### Computed minimum direct gaps of crystals that contain nitrogen

Let's look at 10 crystals that contain nitrogen. We use PySCF with RPBE to calculate their minimum direct gaps, and the table sums them up. The geometry comes from another method: we relax each crystal structure with PBE before computing anything else. We work out the mean atomic mass from the formula, so it isn't a result of the calculations.

| crystal | structure | mean atomic mass (u) | minimum direct gap (eV) |
|---|---|---|---|
| YAlInN3 | P3m1 | 45.45 | 1.9 |
| YScGaN3 | P3m1 | 40.93 | 1.9 |
| YScInN3 | P3m1 | 48.45 | 2.1 |
| Sc2InN3 | P-3m1 | 41.13 | 2.2 |
| YScAlN3 | P3m1 | 33.81 | 1.6 |
| Al2InN3 | Cmc2_1 | 35.13 | 2.3 |
| ScAl3Ga2N6 | P3m1 | 29.12 | 3.0 |
| AlIn3N4 | P3m1 | 53.43 | 0.3 |
| ScAl2N3 | Cmc2_1 | 23.49 | 3.1 |
| YAl3Ga2N6 | P3m1 | 32.78 | 2.5 |

If we compare any two crystals, the one with the larger minimum direct gap most often has the lower mean atomic mass. Take YScInN3 and YScAlN3. The minimum direct gap of YScInN3 is larger, 2.1 eV against 1.6 eV, but its mean atomic mass, 48.45 u, is higher than that of YScAlN3, 33.81 u. Of all these crystals, AlIn3N4 shows the smallest minimum direct gap at 0.3 eV, while ScAl2N3 reaches 3.1 eV, the largest minimum direct gap here. The minimum direct gap increases all the way along this series, where only one element moves down its group: YScAlN3 1.6 eV, YScGaN3 1.9 eV, YScInN3 2.1 eV.